## Surface energy and density of states near the Fermi level computed for a set of films with (001) faces

The table lists the surface energy and density of states near the Fermi level of 15 films with (001) faces, calculated with PBEsol in the unnamed code.

| crystal | crystal structure | film | surface energy (J/m²) | DOS within 0.2 eV of the Fermi level (states/eV per atom) |
|---|---|---|---|---|
| Ir(001) | fcc | 7.7 Å | 3.3 | 1.46 |
| Fe(001) | bcc | 8.5 Å | 3.1 | 1.44 |
| TiW(001) | P2_1/m | 20.5 Å | 2.5 | 1.28 |
| FeCo2(001) | Cmcm | 10.2 Å | 2.4 | 1.08 |
| V4Pd5(001) | I4/mmm | 7.4 Å | 2.2 | 1.10 |
| TiSi2(001) | Fddd | 12.7 Å | 2.1 | 0.56 |
| RuO2(001) | rutile | 20.1 Å | 2.0 | 0.51 |
| TiAl4Mo(001) | C2/m | 6.0 Å | 1.9 | 0.65 |
| HfTiSi4(001) | C2/m | 19.2 Å | 1.7 | 0.28 |
| NiPdSiGe(001) | P2_1/m | 18.0 Å | 1.5 | 0.36 |
| NiPdGe(001) | P4/nmm | 12.4 Å | 1.3 | 0.20 |
| Al3Fe2(001) | I4/mmm | 14.2 Å | 1.3 | 0.82 |
| LaNiBN(001) | P4/nmm | 14.7 Å | 1.0 | 0.52 |
| CoNi2O3(001) | Immm | 8.9 Å | 0.9 | 1.06 |
| Pt2SiGe(001) | P2_1 | 5.4 Å | 0.8 | 0.28 |

As a tendency, the surface energy was higher for crystals with a higher density of states near the Fermi level. One exception was CoNi2O3(001): its density of states near the Fermi level was higher than that of RuO2(001) (1.06 states/eV per atom against 0.51 states/eV per atom), yet its surface energy was lower (0.9 J/m² against 2.0 J/m²).

Another exception was found for LaNiBN(001) and HfTiSi4(001). The density of states near the Fermi level of LaNiBN(001), 0.52 states/eV per atom, was higher than that of HfTiSi4(001), 0.28 states/eV per atom, but the surface energy of LaNiBN(001), 1.0 J/m², was lower than that of HfTiSi4(001), 1.7 J/m². The mean density of states near the Fermi level was 0.28 states/eV per atom for the 3 crystals that contain germanium, and 0.90 states/eV per atom for the rest.